For 20 point defects in crystals that contain sulfur, the density of states near the Fermi level and substitution energy were calculated with r2SCAN+D3(BJ) using VASP 6.6.1, and the results are given in the following table.

| crystal | crystal structure | defect | DOS within 0.4 eV of the Fermi level (states/eV per atom) | substitution energy (eV) |
|---|---|---|---|---|
| TaS2 | CdI2 type | Br-doped, cell of 27 atoms | 0.333 | -0.31 |
| NbMoSe3S | P3m1 | As-doped, cell of 24 atoms | 0.341 | 2.18 |
| VMoS4 | P-6m2 | Sb-doped, cell of 24 atoms | 0.128 | 4.52 |
| TaWS4 | P-6m2 | La-doped, cell of 24 atoms | 0.227 | 1.96 |
| VS2 | P6_3/mmc | Ta-doped, cell of 24 atoms | 0.227 | -0.47 |
| Pt4Te7S | P3m1 | Bi-doped, cell of 36 atoms | 0.331 | -0.08 |
| VSnSe2S2 | P-3m1 | Sb-doped, cell of 24 atoms | 0.399 | 1.19 |
| TaPt3Se4S4 | P3m1 | I-doped, cell of 36 atoms | 0.201 | 0.54 |
| TiNb2PtS8 | P3m1 | Zr-doped, cell of 48 atoms | 0.339 | -1.56 |
| Hf2TeSeS2 | P3m1 | I-doped, cell of 24 atoms | 0.292 | -0.18 |
| NbMo3S8 | Pmm2 | In-doped, cell of 24 atoms | 0.442 | 5.04 |
| NbMoS4 | Cm | Bi-doped, cell of 36 atoms | 0.374 | 2.05 |
| Hf3Te2S4 | P3m1 | Zr-doped, cell of 36 atoms | 0.196 | 0.02 |
| Hf3Te4S2 | P3m1 | I-doped, cell of 36 atoms | 0.251 | -0.28 |
| PdPtTeS | R3m | Sb-doped, cell of 28 atoms | 0.473 | -0.12 |
| HfNbS4 | P-3m1 | Sc-doped, cell of 24 atoms | 0.383 | 0.44 |
| NbWSe2S2 | P-6m2 | F-doped, cell of 24 atoms | 0.320 | -2.23 |
| GaIn2SeS3 | P3m1 | Sb-doped, cell of 28 atoms | 0.355 | 1.59 |
| Nb2WMoS8 | Pmm2 | P-doped, cell of 24 atoms | 0.443 | 2.04 |
| Zr3PtTe4S4 | Pm | Br-doped, cell of 24 atoms | 0.216 | -0.04 |

The density of states near the Fermi level and the substitution energy did not appear to be related in any clear way for these crystals. Splitting the table gave a mean density of states near the Fermi level of 0.377 states/eV per atom for the 7 crystals that contain niobium and of 0.279 states/eV per atom for the others.

Only neutral defects were considered, and the reference for exchanged atoms was the pure elements.